### Values of Poisson's ratio, band gap, longitudinal speed of sound and shear modulus in crystals of three elements

Calculations with PW91, run in VASP, provide the Poisson's ratio, band gap, longitudinal speed of sound and shear modulus of the 12 crystals of three elements below.

```
crystal          structure  Poisson's ratio  band gap (eV)  longitudinal speed of sound (km/s)  shear modulus (GPa)
GeSnO4                Cmmm            0.282          0.608                                 7.3                100.8
AlB2As3              I-4m2            0.204          0.655                                 6.7                 74.9
ZrHf3N4              Pm-3m            0.254          0.000                                 6.3                157.3
TiNiGe        half-Heusler            0.264          0.615                                 6.2                 81.3
TiNiSn        half-Heusler            0.274          0.432                                 5.5                 66.3
AlGa2As3             I-4m2            0.236          0.628                                 5.1                 40.7
ZrPtGe        half-Heusler            0.321          1.186                                 4.7                 58.6
HfPtGe        half-Heusler            0.325          1.055                                 4.3                 59.8
RbCdCl3   cubic perovskite            0.311          1.752                                 3.8                 13.3
Na3AuO               Pm-3m            0.237          1.035                                 3.5                 20.4
SiSn2Pb              P-4m2            0.289          0.000                                 3.3                 19.1
SiTeS           I2_12_12_1            0.205          1.134                                 3.2                 13.6
```

The Poisson's ratio ranges from 0.204 for AlB2As3 to 0.325 for HfPtGe. In these crystals, the Poisson's ratio does not follow the band gap in any clear way. Among the crystals that contain germanium, 4 in number, the Poisson's ratio averages 0.298. Among the rest it averages 0.251. PW91 usually gives band gaps smaller than the measured values.